Below are calculated values of density of states near the Fermi level and mean nearest-neighbour distance for 20 films that contain zirconium. The calculations used PBEsol in GPAW.

| crystal | crystal structure | film | DOS within 0.2 eV of the Fermi level (states/eV per atom) | mean nearest-neighbour distance (Å) |
|---|---|---|---|---|
| ZrB12(001) | Fm-3m | 7.4 Å | 0.222 | 1.7408 |
| Zr2Ta3C5(110) | – | 8 Å, Zr at the surface | 0.248 | 2.0549 |
| Zr2HfN3(10-10) | P-3m1 | 5.5 Å | 0.503 | 2.0716 |
| Zr2Hf3C5(010) | Immm | 9.3 Å | 0.160 | 2.2672 |
| ZrTiSi2(100) | Pmn2_1 | 3.7 Å | 0.735 | 2.5072 |
| ZrTaSi4(110) | F222 | 8.5 Å | 0.504 | 2.5460 |
| ZrSi(010) | Cmcm | 14.8 Å | 0.707 | 2.6254 |
| ZrGe(100) | Pnma | 10.5 Å | 0.567 | 2.6527 |
| RbZrFeAs2(100) | I-4m2 | 6.3 Å | 0.637 | 2.6776 |
| Zr3Ga2(100) | P4/mbm | 14.5 Å | 1.205 | 2.7064 |
| ZrGeSb(101) | P4/nmm | 3.5 Å | 0.781 | 2.7244 |
| ZrAgGe(001) | I4/mmm | 21.5 Å | 0.411 | 2.7288 |
| Zr2TaGe2(100) | P4/mbm | 3.5 Å | 1.531 | 2.7434 |
| ScZrGa2(110) | Pmmm | 7.2 Å | 0.798 | 2.8211 |
| ZrMoTe8(100) | P422 | 12.9 Å | 0.648 | 2.8271 |
| MgZr2Hf2Zn(110) | – | 9 Å, Mg at the surface | 1.045 | 2.8455 |
| ZrAu2(110) | I4/mmm | 12.5 Å | 0.494 | 2.8725 |
| LiZr(100) | P4/nmm | 9.0 Å | 0.885 | 2.9292 |
| Zr3Cd(111) | Cu3Au type | 5.1 Å | 1.483 | 2.9812 |
| ZrHf(11-20) | WC type | 11.1 Å | 1.002 | 3.0207 |

A higher density of states near the Fermi level usually goes with a larger mean nearest-neighbour distance here. This is a tendency, not a strict rule. ZrTiSi2(100) has a higher density of states near the Fermi level than ZrAgGe(001), at 0.735 states/eV per atom against 0.411 states/eV per atom. Yet its mean nearest-neighbour distance is smaller, at 2.5072 Å against 2.7288 Å. Zr3Ga2(100) too goes against the tendency when set beside ZrAu2(110). It has the higher density of states near the Fermi level of the two, 1.205 states/eV per atom compared with 0.494 states/eV per atom for ZrAu2(110). Its mean nearest-neighbour distance, 2.7064 Å, is smaller than the 2.8725 Å found for ZrAu2(110). Zr2HfN3(10-10) and ZrAu2(110) have nearly the same density of states near the Fermi level, at 0.503 states/eV per atom and 0.494 states/eV per atom. Their mean nearest-neighbour distance differs clearly, at 2.0716 Å and 2.8725 Å. Of all entries, Zr2TaGe2(100) shows the highest density of states near the Fermi level (1.531 states/eV per atom). The lowest density of states near the Fermi level belongs to Zr2Hf3C5(010) (0.160 states/eV per atom).